## Product of resistivity and mean free path and Debye temperature for a set of crystals that contain gallium

For 18 crystals that contain gallium, the product of resistivity and mean free path and Debye temperature were calculated with r2SCAN, using the unnamed code, and are collected in the table that follows.

```
crystal      structure  resistivity × mean free path (×10⁻¹⁶ Ω m²)  elastic Debye temperature (K)
LiGa2         fluorite                                       7.242                          157.3
Ga2Au     antifluorite                                      10.518                          173.1
Ga2Pt     antifluorite                                       8.115                          192.8
GaCuAg            P3m1                                       7.947                          229.7
AlGaAu    half-Heusler                                      10.030                          236.9
AlGaAu            R-3m                                      10.114                          245.5
LaGa3Rh           I4mm                                      11.990                          255.2
GaAgPtRu         F-43m                                       7.784                          259.6
BaAlGa           P-6m2                                      26.612                          270.7
Ta3GaRu2        P4/mmm                                      13.608                          313.2
TiGa2Ag          I-4m2                                      10.201                          320.1
GaNiCu            P3m1                                       8.649                          331.8
YTiGa           P4/nmm                                      18.787                          341.0
TaGa3           I4/mmm                                      43.839                          390.6
GaRu         CsCl type                                       5.853                          440.2
TiGa            P4/mmm                                       9.908                          470.3
AlGaRu2        Heusler                                       6.012                          487.7
AlGaCo2        Heusler                                      17.518                          549.0
```

No consistent connection between the Debye temperature and the product of resistivity and mean free path can be discerned in these data.